### Computed elastic constant C12 and effective electron mass for crystals that contain sulfur

Calculations with PBEsol in CP2K gave the elastic constant C12 and effective electron mass of 11 crystals that contain sulfur, which are listed in the table.

| crystal | C12 (GPa) | electron mass (mₑ) |
|---|---|---|
| CdS (wurtzite) | 52.58 | 0.113 |
| AlInS3 (P6_3/mmc) | 82.64 | 0.132 |
| AlGaS3 (R-3) | 76.57 | 0.136 |
| GePbTeS (R3m) | 25.56 | 0.136 |
| Ge4SnTe2S3 (R3m) | 26.11 | 0.159 |
| Al2CS (R3m) | 64.54 | 0.308 |
| HfSiS4 (I4_1/amd) | 33.08 | 0.326 |
| SrAg2S2 (I4_1/amd) | 13.43 | 0.417 |
| RbYS2 (R-3m) | 24.98 | 0.513 |
| TiSiS4 (I4_1/amd) | 38.91 | 1.191 |
| Ti3SnS8 (P-4) | 6.08 | 1.994 |

Crystals with a larger effective electron mass mostly had a lower elastic constant C12. An exception appeared between TiSiS4 and GePbTeS. The effective electron mass was 1.191 mₑ for TiSiS4 and 0.136 mₑ for GePbTeS, but the elastic constant C12 was 38.91 GPa and 25.56 GPa, so the elastic constant C12 of TiSiS4 was higher. Across the table, the effective electron mass ranged from 0.113 mₑ for CdS to 1.994 mₑ for Ti3SnS8.